Mean nearest-neighbour distance and net spin moment per atom of crystals of three elements: calculated values

We calculated the mean nearest-neighbour distance and net spin moment per atom of 6 crystals of three elements using PBEsol as implemented in Quantum ESPRESSO 7.5. The table below collects the values. Unlike the other columns, the mean atomic mass required no calculation beyond the formula.

<table>
<tr><th>crystal</th><th>mean atomic mass (u)</th><th>mean nearest-neighbour distance (Å)</th><th>net moment per atom (μB)</th></tr>
<tr><td>Fe2NiPd (P4/mmm)</td><td>69.20</td><td>2.5588</td><td>1.64</td></tr>
<tr><td>MnAl3Ni4 (Im-3m)</td><td>46.33</td><td>2.4759</td><td>0.48</td></tr>
<tr><td>NbVO4 (P-4m2)</td><td>34.64</td><td>1.9613</td><td>0.33</td></tr>
<tr><td>Cs4MoS4 (P-43m)</td><td>83.98</td><td>2.8205</td><td>0.22</td></tr>
<tr><td>HfVN2 (Imm2)</td><td>64.36</td><td>2.1296</td><td>0.17</td></tr>
<tr><td>MnCdSe2 (C2/m)</td><td>81.32</td><td>2.7086</td><td>0.00</td></tr>
</table>

Broadly, the crystals with the larger mean nearest-neighbour distances were also those with the higher mean atomic masses. Not every pair followed this tendency. MnAl3Ni4 had the larger mean nearest-neighbour distance (2.4759 Å against 2.1296 Å for HfVN2), yet its mean atomic mass was lower: 46.33 u against 64.36 u. No crystal in the table exceeded the mean nearest-neighbour distance of Cs4MoS4, which came to 2.8205 Å, and none fell below the 1.9613 Å of NbVO4.